# Films with (110) faces with their calculated work function, density of states near the Fermi level, surface energy and mean nearest-neighbour distance

The work function, density of states near the Fermi level, surface energy and mean nearest-neighbour distance of 8 films with (110) faces are collected here. Each value is the result of a calculation with PBEsol in VASP.

| crystal | crystal structure | film | work function (eV) | DOS within 0.2 eV of the Fermi level (states/eV per atom) | surface energy (J/m²) | mean nearest-neighbour distance (Å) |
|---|---|---|---|---|---|---|
| MnFe2Co(110) | P4mm | 5.9 Å | 4.88 | 1.349 | 2.9 | 2.37 |
| Co3IrRu(110) | I4mm | 7.4 Å | 5.08 | 1.418 | 3.0 | 2.39 |
| InFeCo2(110) | Heusler | 4.2 Å | 4.61 | 1.259 | 1.7 | 2.40 |
| Ti2AlRu(110) | P4/mmm | 4.4 Å | 4.60 | 1.448 | 2.1 | 2.55 |
| AlGaAu(110) | P4mm | 12.9 Å | 4.66 | 0.325 | 0.8 | 2.58 |
| MgZrGaRu(110) | F-43m | 9.1 Å | 3.59 | 0.678 | 1.4 | 2.62 |
| HfCu(110) | CsCl type | 6.8 Å | 4.11 | 1.369 | 1.9 | 2.71 |
| CdSnSe2(110) | P4/mmm | 8.7 Å | 4.21 | 0.137 | 0.3 | 2.81 |

Among these crystals, CdSnSe2(110) has the largest mean nearest-neighbour distance (2.81 Å) and MnFe2Co(110) the smallest mean nearest-neighbour distance (2.37 Å). As a rule here, the mean nearest-neighbour distance is smaller in crystals whose work function is larger. CdSnSe2(110) and MgZrGaRu(110) go against this. Although CdSnSe2(110) has the larger work function of the two (4.21 eV and 3.59 eV), its mean nearest-neighbour distance of 2.81 Å is larger than the 2.62 Å of MgZrGaRu(110).